Here we compare 8 crystals of four elements by their net spin moment per atom, density of states near the Fermi level and mean nearest-neighbour distance. All values come from calculations with PBE in VASP.

```
crystal       structure  net moment per atom (μB)  DOS within 0.2 eV of the Fermi level (states/eV per atom)  mean nearest-neighbour distance (Å)
LiNi2AgO4          P2/m                       0.2                                                        0.4                               2.0096
KYCr2O6           P-6m2                       0.3                                                        0.4                               2.0615
Mn4CoNi2Pt         P4mm                       2.2                                                        0.6                               2.5415
TiVCrN3            P3m1                       0.4                                                        0.5                               2.0679
MnFe3Pd2Pt2        P4mm                       1.8                                                        0.7                               2.6888
Mn2ZnAl4Ni         Pmmm                       0.6                                                        0.4                               2.5876
LaScCrGa6         F-43m                       0.2                                                        0.5                               2.6346
Ga2Fe3Co3Ir2       P4mm                       1.4                                                        0.5                               2.5139
```

The 3 crystals that contain manganese have a mean net spin moment per atom of 1.5 μB, the others a mean of 0.5 μB. When we move to crystals whose net spin moment per atom is larger, the density of states near the Fermi level mostly becomes higher too. Mn2ZnAl4Ni runs against this tendency: its net spin moment per atom is larger than that of LaScCrGa6 (0.6 μB against 0.2 μB), yet its density of states near the Fermi level is lower (0.4 states/eV per atom against 0.5 states/eV per atom).